### Summary: formation energy, Debye temperature and Young's modulus of crystals of two elements

For 18 crystals of two elements I computed the formation energy, Debye temperature and Young's modulus with optB86b-vdW in VASP. The table gives the results.

| crystal | formation energy (eV/atom) | elastic Debye temperature (K) | Young's modulus (GPa) |
|---|---|---|---|
| NiCu2 (fluorite) | 0.46 | 142.9 | 22.46 |
| ThBi (NiAs type) | -0.51 | 158.6 | 67.76 |
| ThBi (CsCl type) | -0.60 | 169.8 | 81.09 |
| PtSn2 (fluorite) | -0.47 | 179.8 | 66.75 |
| Ga2Pt (antifluorite) | -0.55 | 180.4 | 57.53 |
| SnSb (rock salt) | -0.04 | 211.7 | 68.14 |
| InAs (zinc blende) | -0.18 | 229.6 | 63.40 |
| AlPt7 (Fm-3m) | -0.34 | 258.3 | 189.96 |
| TaGe (rock salt) | 0.12 | 293.9 | 165.03 |
| GaAs (zinc blende) | -0.32 | 324.2 | 100.71 |
| ZrGe (rock salt) | -0.79 | 329.7 | 128.20 |
| NbGe (rock salt) | -0.12 | 336.9 | 142.28 |
| InN (zinc blende) | -0.02 | 361.0 | 132.36 |
| AlIr7 (Fm-3m) | -0.22 | 427.8 | 492.75 |
| SiGe (zinc blende) | 0.04 | 441.5 | 130.44 |
| NiSi2 (fluorite) | -0.34 | 443.2 | 127.19 |
| AlRh7 (Fm-3m) | -0.26 | 493.2 | 364.03 |
| Co2P (antifluorite) | -0.59 | 585.9 | 294.82 |

The Young's modulus ranges from 22.46 GPa for NiCu2 to 492.75 GPa for AlIr7. The Debye temperature and the Young's modulus tend to go together: a higher Debye temperature mostly comes with a higher Young's modulus.

One exception is NiSi2: its Debye temperature is higher than that of AlPt7 (443.2 K against 258.3 K), yet its Young's modulus is lower (127.19 GPa against 189.96 GPa). The mean Young's modulus is 348.91 GPa for the 3 crystals that contain aluminium and 109.88 GPa for the remaining ones.